# Calculated shear modulus and transverse speed of sound of crystals that contain ruthenium

Calculated values of shear modulus and transverse speed of sound are tabulated for 13 crystals that contain ruthenium. The method is PET-OMat-S and the program UPET.

| crystal | structure | shear modulus (GPa) | transverse speed of sound (km/s) |
|---|---|---|---|
| FeRuSb2O6 | R3 | 15.0 | 1.554 |
| Ru4SiC3 | R3 | 39.0 | 2.189 |
| TaInCoRu | P4mm | 69.9 | 2.411 |
| LaFeRu2O6 | R3 | 44.2 | 2.532 |
| Co3Cu5Ru2 | P-6m2 | 77.5 | 2.837 |
| Fe2Ni2Ru | I4mm | 82.2 | 2.972 |
| Ru4Mo3 | R-3m | 105.1 | 3.062 |
| ScTaRu2 | Heusler | 104.3 | 3.075 |
| Ta4CrRu3N4 | I4mm | 129.0 | 3.137 |
| NiCuRu4 | P-3m1 | 110.8 | 3.171 |
| CoRuSi2 | P4mm | 75.0 | 3.219 |
| CoRuSiGe | Pm | 83.7 | 3.234 |
| CoRhRu2 | Pmm2 | 131.1 | 3.375 |

The highest shear modulus belongs to CoRhRu2 (131.1 GPa) and the lowest to FeRuSb2O6 (15.0 GPa). Crystals with a higher shear modulus mostly have a higher transverse speed of sound as well. The tendency does not hold for Ru4Mo3 and CoRuSi2. Although Ru4Mo3 has the higher shear modulus of the two (105.1 GPa, 75.0 GPa), its transverse speed of sound of 3.062 km/s is lower than the 3.219 km/s of CoRuSi2. Crystals that contain iron (3 of them) have an average shear modulus of 47.1 GPa, and the others one of 92.5 GPa.